### Point defects in crystals that contain tungsten: density of states near the Fermi level and substitution energy

The table below lists the density of states near the Fermi level and substitution energy of 9 point defects in crystals that contain tungsten, calculated with r2SCAN in GPAW 26.7.0.

| crystal | crystal structure | defect | DOS within 0.4 eV of the Fermi level (states/eV per atom) | substitution energy (eV) |
|---|---|---|---|---|
| WN | WC type | C-doped, cell of 36 atoms | 0.481 | −0.63 |
| ZrW2 | cubic Laves | V-doped, cell of 24 atoms | 0.498 | 0.10 |
| CoWP | Pnma | Re-doped, cell of 24 atoms | 0.560 | 0.24 |
| TaWMo | I4mm | Zr-doped, cell of 27 atoms | 0.445 | 0.60 |
| W3MoN4 | P-6m2 | F-doped, cell of 24 atoms | 0.413 | 0.88 |
| WMo2C3 | P-6m2 | Cr-doped, cell of 24 atoms | 0.212 | 0.98 |
| NbAlWC | P6_3mc | Cd-doped, cell of 32 atoms | 0.407 | 1.03 |
| NbW2Mo2C5 | P3m1 | Fe-doped, cell of 40 atoms | 0.271 | 2.15 |
| TaWO4 | Cmmm | Cl-doped, cell of 24 atoms | 0.439 | 4.37 |

The density of states near the Fermi level is highest for Re-doped CoWP and lowest for Cr-doped WMo2C3, at 0.560 states/eV per atom and 0.212 states/eV per atom respectively. In general, the higher the substitution energy, the lower the density of states near the Fermi level, although the trend is not strict. An exception: Cl-doped TaWO4 has a higher substitution energy than Cr-doped WMo2C3 (4.37 eV and 0.98 eV), but the density of states near the Fermi level of Cl-doped TaWO4, 0.439 states/eV per atom, is higher than that of Cr-doped WMo2C3, 0.212 states/eV per atom. The 3 crystals that contain carbon have a mean density of states near the Fermi level of 0.297 states/eV per atom. The others have a mean of 0.473 states/eV per atom. The defects are neutral, and their energies refer to atoms exchanged with the pure elements.